Using PBEsol calculations run in the unnamed code, the volume per atom and product of resistivity and mean free path were determined for 8 crystals that contain indium. The results are shown below.

| crystal | volume per atom (Å³) | resistivity × mean free path (×10⁻¹⁶ Ω m²) |
|---|---|---|
| InCuAu2 (I4/mmm) | 16.58 | 8.24 |
| InPd (CsCl type) | 17.12 | 8.80 |
| In3Pd2 (P-3m1) | 19.61 | 14.56 |
| InCuSn2 (P-6m2) | 22.75 | 9.16 |
| InAu2Sn (P3m1) | 23.19 | 10.17 |
| InSe (rock salt) | 24.48 | 10.52 |
| CaIn2 (P6_3/mmc) | 26.15 | 51.96 |
| BaIn2 (Imma) | 31.15 | 50.20 |

- In these crystals, a larger volume per atom generally goes along with a larger product of resistivity and mean free path.
- The trend does not hold for every pair. For InAu2Sn the volume per atom is 23.19 Å³, larger than the 19.61 Å³ of In3Pd2, but the product of resistivity and mean free path of InAu2Sn is 10.17 ×10⁻¹⁶ Ω m², which is smaller than the 14.56 ×10⁻¹⁶ Ω m² found for In3Pd2.
- The two ends of the range in volume per atom are marked by BaIn2, with 31.15 Å³, and by InCuAu2, with 16.58 Å³.